**Crystals of space group R3m that contain nitrogen: Poisson's ratio, c-axis phonon-limited resistivity at 300 K, lattice parameter c and Young's modulus from calculations**

What you see in the table are the Poisson's ratio, c-axis phonon-limited resistivity at 300 K, lattice parameter c and Young's modulus of 6 crystals of space group R3m that contain nitrogen, calculated with PBEsol using the unnamed code.

| crystal | Poisson's ratio | c-axis phonon-limited resistivity at 300 K (μΩ cm) | c (Å) | Young's modulus (GPa) |
|---|---|---|---|---|
| VWN | 0.36 | 27.6 | 14.4225 | 271 |
| TaMoN | 0.37 | 32.2 | 14.9820 | 230 |
| HfTiN2 | 0.32 | 24.0 | 16.3008 | 228 |
| Ti2SiN | 0.24 | 52.7 | 19.2976 | 307 |
| Ti2GaN | 0.22 | 41.1 | 19.9605 | 287 |
| Nb3CN | 0.31 | 35.1 | 22.5176 | 308 |

In general, a higher c-axis phonon-limited resistivity at 300 K comes with a higher Young's modulus in this table, with some exceptions. TaMoN and VWN go against the trend. TaMoN has the higher c-axis phonon-limited resistivity at 300 K of the two (32.2 μΩ cm versus 27.6 μΩ cm), but its Young's modulus of 230 GPa is lower than the 271 GPa we get for VWN. The c-axis phonon-limited resistivity at 300 K is highest for Ti2SiN (52.7 μΩ cm) and lowest for HfTiN2 (24.0 μΩ cm).